### Mean nearest-neighbour distance and density of crystals that contain phosphorus

Calculations with MACE-MPA-0 in MACE 0.3.16 were performed for 10 crystals that contain phosphorus, and the resulting mean nearest-neighbour distance and density are collected in the table below. It should be noted that the mean atomic mass is taken from the formula rather than from the calculations.

| crystal | structure | mean nearest-neighbour distance (Å) | density (g/cm³) | mean atomic mass (u) |
|---|---|---|---|---|
| B3AsP2 | P3m1 | 1.98 | 3.787 | 28.2 |
| B3AsP2 | I-4m2 | 1.99 | 3.801 | 28.2 |
| Al5GaP6 | Pmm2 | 2.38 | 2.607 | 32.5 |
| Al2AsP | R-3m | 2.56 | 3.857 | 40.0 |
| Al8Ga2SbAs5P4 | C2 | 2.43 | 3.550 | 48.8 |
| LiTaAlP3 | Ama2 | 2.37 | 4.210 | 51.3 |
| Al2In2AsP3 | Fmm2 | 2.45 | 3.891 | 56.4 |
| Al2In2As3P | Amm2 | 2.49 | 4.384 | 67.4 |
| LaRu2P2 | I4/mmm | 2.53 | 7.613 | 80.6 |
| Ag2PSe | R-3m | 2.65 | 7.002 | 81.4 |

The largest mean nearest-neighbour distance in the table is found for Ag2PSe (2.65 Å), the smallest for B3AsP2 (P3m1) (1.98 Å). A larger mean nearest-neighbour distance tends to go with a higher mean atomic mass in this table. An exception is found in Al2AsP and Al2In2AsP3: Al2AsP has the larger mean nearest-neighbour distance of the two (2.56 Å against 2.45 Å), yet its mean atomic mass is lower than that of Al2In2AsP3 (40.0 u against 56.4 u).